On the formation energy, density, maximum atomic spin moment and mean nearest-neighbour distance of crystals that contain vanadium

For 15 crystals that contain vanadium I calculated the formation energy, density, maximum atomic spin moment and mean nearest-neighbour distance with r2SCAN, using the unnamed code, and the following table sets out the results.

```
crystal   structure  formation energy (eV/atom)  density (g/cm³)  max. spin moment of an atom (μB)  mean nearest-neighbour distance (Å)
Ca3VSe4       Pm-3m                     −1.9058             4.15                              2.73                               2.8994
VAg3         P4/mmm                      0.1528             9.27                              2.31                               2.8379
VAu          P4/nmm                     −0.0566            13.29                              0.84                               2.6693
V2Zn5Pt        C222                     −0.1246             9.12                              2.02                               2.6513
NbVSe4         Pmma                     −0.5647             3.44                              1.52                               2.4058
Hf3VN4         Pmmm                     −1.7463            11.93                              1.97                               2.2216
ZrNbV2N4     P4/mmm                     −1.3507             6.77                              1.73                               2.1547
Zr2NbVO8        I-4                     −3.2369             5.79                              1.49                               1.9535
Hf2NbVO8        I-4                     −3.2555             8.11                              1.50                               1.9521
VSnO4          Cmmm                     −2.2120             5.92                              0.88                               1.9425
NbVO4        Pmn2_1                     −2.7008             4.73                              1.60                               1.9010
TiVO4        Pmn2_1                     −2.9125             4.11                              0.92                               1.8568
HfTiV2O8         Cm                     −3.0528             5.28                              0.79                               1.8534
NbV3O8           Cm                     −2.7074             4.30                              1.23                               1.8452
VO2            I4/m                     −2.5656             3.86                              0.84                               1.8393
```

Where the maximum atomic spin moment is larger, the mean nearest-neighbour distance is mostly larger as well. Not every pair fits. For NbVO4 and VAu the maximum atomic spin moment is 1.60 μB and 0.84 μB, the mean nearest-neighbour distance 1.9010 Å and 2.6693 Å, so NbVO4 has the smaller mean nearest-neighbour distance in spite of its larger maximum atomic spin moment.